Crystals of space group Pn-3m and their elastic constant C11 and minimum optical phonon frequency

The elastic constant C11 and minimum optical phonon frequency were calculated for 7 crystals of space group Pn-3m. The method is PET-MAD-S 1.6. The program is UPET. Mean atomic mass is fixed by the formula. It is not an output of the calculations.

```
crystal  C11 (GPa)  min. optical phonon at Γ (cm⁻¹)  mean atomic mass (u)
Hg3P2        65.53                             -116                   133
Na2O         28.30                              -77                    21
Hg3As2       56.52                              -49                   150
Hg3Bi2       39.96                              -25                   204
Au2S         73.34                               19                   142
Ag2O         82.40                               42                    77
Cu2O        145.78                               65                    48
```

The minimum optical phonon frequency ranges from -116 cm⁻¹ for Hg3P2 to 65 cm⁻¹ for Cu2O. Crystals with a higher minimum optical phonon frequency mostly have a higher elastic constant C11. One exception is Hg3Bi2. It has a higher minimum optical phonon frequency than Hg3P2 (-25 cm⁻¹ against -116 cm⁻¹), but a lower elastic constant C11 (39.96 GPa against 65.53 GPa). Split the table into the 3 crystals that contain mercury and the rest. The mean minimum optical phonon frequency is -63 cm⁻¹ for the first group and 12 cm⁻¹ for the second. Negative entries in the phonon table are imaginary frequencies. Where one appears, the structure is not stable in this form.